## Computed density of states near the Fermi level and Fermi velocity across crystals that contain copper

We report the density of states near the Fermi level and Fermi velocity of 7 crystals that contain copper. The values were obtained from PBE+D3(BJ) calculations in CP2K. Before these calculations, the structures were relaxed with PBE, which is a different method. The mean atomic mass follows from the formula alone and does not come from the calculations.

| crystal | structure | DOS within 0.2 eV of the Fermi level (states/eV per atom) | mean atomic mass (u) | mean Fermi velocity (×10⁵ m/s) |
|---|---|---|---|---|
| Cu2AgSn | Heusler | 0.226 | 88.42 | 11.746 |
| Al2Cu | antifluorite | 0.285 | 39.17 | 11.454 |
| Al2Cu | P4/mmm | 0.298 | 39.17 | 10.736 |
| CuAu | WC type | 0.312 | 130.26 | 10.905 |
| LuInCu2 | Heusler | 0.344 | 104.22 | 7.113 |
| InCu | P4/mmm | 0.369 | 89.18 | 11.038 |
| CuO | P4_2/mmc | 0.542 | 39.77 | 3.051 |

Of all crystals listed, Cu2AgSn has the highest Fermi velocity (11.746 ×10⁵ m/s), while CuO has the lowest Fermi velocity (3.051 ×10⁵ m/s). There is a tendency for the density of states near the Fermi level to be lower where the Fermi velocity is higher. InCu and Al2Cu (P4/mmm) run against this tendency. InCu has the higher Fermi velocity of the two (11.038 ×10⁵ m/s against 10.736 ×10⁵ m/s), yet its density of states near the Fermi level is higher (0.369 states/eV per atom against 0.298 states/eV per atom).